Point defects in crystals that contain phosphorus: maximum shift of a host atom, outward shift of the neighbours, defect formation energy and density of states near the Fermi level

Using PBEsol in the unnamed plane-wave code, maximum shift of a host atom, outward shift of the neighbours, defect formation energy and density of states near the Fermi level were calculated for 8 point defects in crystals that contain phosphorus, and the table gives the results.

```
crystal,crystal structure,defect,max. shift of a host atom (Å),mean outward shift of neighbours (Å),defect formation energy (eV),DOS within 0.4 eV of the Fermi level (states/eV per atom)
Hf2AsP,P6_3/mmc,"As-on-P antisite, cell of 32 atoms",0.07,0.07,0.90,0.24
HfP,P6_3/mmc,"P-on-Hf antisite, cell of 32 atoms",0.14,-0.07,6.48,0.28
TaNbP2,Cm,"P vacancy (site 4 of 6), cell of 35 atoms",0.05,0.00,4.51,0.31
WP2,Cmc2_1,"P vacancy (5-fold site), cell of 35 atoms",0.14,0.12,2.76,0.33
GaAlP2,P4/mmm,"Al-on-P antisite (next to 4 Al and 2 Ga), cell of 32 atoms",0.19,0.17,1.32,0.35
Nb2AsP,Imm2,"As-on-Nb antisite (next to 2 As and 4 P), cell of 36 atoms",0.11,0.04,3.79,0.38
LiNi2P2,I4/mmm,"P vacancy, cell of 24 atoms",0.17,0.01,2.69,0.53
Sc7P3,P6_3mc,"P vacancy, cell of 39 atoms",0.23,-0.01,0.72,1.07
```

The maximum shift of a host atom is largest for the P vacancy in Sc7P3 (0.23 Å) and smallest for the P vacancy in TaNbP2 (0.05 Å). On the whole, the crystals with a larger maximum shift of a host atom are also those with a higher density of states near the Fermi level, with some exceptions. Against the trend, the density of states near the Fermi level of the P-on-Hf antisite in HfP (0.28 states/eV per atom) is lower than that of the As-on-Nb antisite in Nb2AsP (0.38 states/eV per atom), even though the maximum shift of a host atom of the P-on-Hf antisite in HfP is larger, 0.14 Å against 0.11 Å. Neutral defects only: the energies assume that atoms are exchanged with the pure elements.